The following table covers 9 point defects in crystals that contain gallium. It shows their calculated defect formation energy and maximum atomic spin moment, obtained with PBE+D3(BJ) in VASP 6.6.1.

```
crystal      crystal structure                                                                                     defect  defect formation energy (eV)  max. spin moment of an atom (μB)
Ga4TeSeS2                  R3m                                                               Se vacancy, cell of 31 atoms                           2.9                              0.01
Al2GaB3P3N3              P-62m                                                                P vacancy, cell of 35 atoms                           6.2                              0.09
Ga4TeSe2S                 P3m1                                                         Ga-on-S antisite, cell of 32 atoms                           2.8                              0.14
NbGaSe2S2                   Pm                                                               Ga vacancy, cell of 23 atoms                           2.3                              0.17
LaGaTe3                   P3m1                                                        Te-on-Ga antisite, cell of 35 atoms                           1.6                              0.20
GaSe                       R3m  Se-on-Ga antisite (site 2 of 2), −1% biaxial strain in the (0001) plane, cell of 28 atoms                           4.0                              0.25
Ga2SeS                   P-6m2                                 Se-on-Ga antisite (next to 1 Ga and 3 S), cell of 32 atoms                           2.6                              0.29
Ga3InSe2S2                P3m1                                                         S-on-In antisite, cell of 32 atoms                           2.2                              0.33
GaBPN                    P-6m2                                                               Ga vacancy, cell of 35 atoms                           7.6                              0.57
```

We find no clear trend connecting maximum atomic spin moment and defect formation energy for these crystals. Of all the crystals here, the Ga vacancy in GaBPN has the largest maximum atomic spin moment, with 0.57 μB. The smallest maximum atomic spin moment is found for the Se vacancy in Ga4TeSeS2, with 0.01 μB.

The defects have no charge. When atoms are added or removed, they are exchanged with the pure elements, and the energies are given on that basis.